## A table of formation energy, mean nearest-neighbour distance and density of states near the Fermi level for crystals that contain niobium

Using the unnamed code with r2SCAN, the formation energy, mean nearest-neighbour distance and density of states near the Fermi level were calculated for 10 crystals that contain niobium. The table below shows what came out. The column with the mean atomic mass is different from the others, because it depends only on the formula and not on any calculation.

```
crystal,structure,formation energy (eV/atom),mean nearest-neighbour distance (Å),DOS within 0.2 eV of the Fermi level (states/eV per atom),mean atomic mass (u)
NbVSiC,R3m,-0.43,2.218,0.902,46
Hf2NbC2N,P3m1,-1.23,2.251,0.247,81
Nb6AlSnC2,Fm-3m,-0.22,2.339,1.433,73
NbV2WSi4,Pmm2,-0.21,2.521,0.517,61
NbPSe,Immm,-0.83,2.532,0.381,68
ZrNbSi,P3m1,-0.21,2.572,0.593,71
Ta2Nb3As5,C2/m,-0.32,2.596,0.544,102
TiNbCu2,P-6m2,0.21,2.719,0.982,67
NbW7,Cmmm,-0.02,2.738,0.373,172
Nb2Mo3,C2/m,-0.09,2.750,0.524,95
```

The crystal with the largest mean nearest-neighbour distance is Nb2Mo3 (2.750 Å), and the one with the smallest mean nearest-neighbour distance is NbVSiC (2.218 Å). Comparing any two crystals in the table, the one with the larger mean nearest-neighbour distance will usually have the higher formation energy too. This is a general pattern rather than a rule without exceptions. One exception is given by Ta2Nb3As5 and NbV2WSi4, with values of mean nearest-neighbour distance of 2.596 Å and 2.521 Å and values of formation energy of −0.32 eV/atom and −0.21 eV/atom. Here the crystal with the larger mean nearest-neighbour distance, Ta2Nb3As5, has the lower formation energy. We find another exception in NbPSe and Nb6AlSnC2. Although the mean nearest-neighbour distance is larger for NbPSe (2.532 Å) than for Nb6AlSnC2 (2.339 Å), the formation energy of NbPSe, −0.83 eV/atom, is lower than that of Nb6AlSnC2, which is −0.22 eV/atom. For NbV2WSi4 the mean nearest-neighbour distance is 2.521 Å, and for NbPSe it is 2.532 Å, which is very close. The formation energy of the two is not close at all: −0.21 eV/atom compared with −0.83 eV/atom.